We calculated the formation energy, mean nearest-neighbour distance and density of 16 crystals of three elements with r2SCAN, running VASP, and the values are set out in the table below.

\begin{tabular}{lrrrr}
\hline
crystal & structure & formation energy (eV/atom) & mean nearest-neighbour distance (Å) & density (g/cm³) \\
\hline
AgSn2Pb2 & Ccc2 & 0.101 & 2.941 & 9.2 \\
NbMoAs4 & P2/m & -0.440 & 2.581 & 7.7 \\
CrW3O12 & I4mm & -2.022 & 1.779 & 6.0 \\
NaAuTe4 & P2/c & -0.325 & 2.757 & 6.0 \\
TaNb5N6 & P-6 & -1.386 & 2.086 & 8.8 \\
Al6AuSn & P4/nmm & 0.070 & 2.844 & 5.7 \\
Ag3Au3Sn2 & R3m & -0.022 & 2.874 & 12.4 \\
CoSnF6 & Fm-3m & -2.463 & 1.978 & 3.8 \\
Al9Co4Ni2 & R3 & -0.475 & 2.407 & 4.9 \\
In2SbAs & P-6m2 & -0.054 & 2.918 & 6.8 \\
TiSeS & C2 & -1.147 & 2.321 & 3.2 \\
LuMn2Si2 & I4/mmm & -0.609 & 2.489 & 7.4 \\
Zn2CdO3 & I-4m2 & -1.473 & 2.019 & 6.1 \\
WMoO6 & Imma & -2.192 & 1.812 & 5.5 \\
CoRu3Si8 & Pm-3m & -0.286 & 2.319 & 5.7 \\
V3B2C & Amm2 & -0.357 & 1.873 & 5.3 \\
\hline
\end{tabular}

As a tendency, the mean nearest-neighbour distance increased along with the formation energy across the table. One exception was V3B2C: its formation energy was higher than that of TiSeS (-0.357 eV/atom against -1.147 eV/atom), yet its mean nearest-neighbour distance, 1.873 Å, was smaller than the 2.321 Å of TiSeS.

The mean formation energy was -1.896 eV/atom for the 3 crystals that contain oxygen and -0.569 eV/atom for the others. Of all the crystals listed, AgSn2Pb2 had the highest formation energy and CoSnF6 the lowest.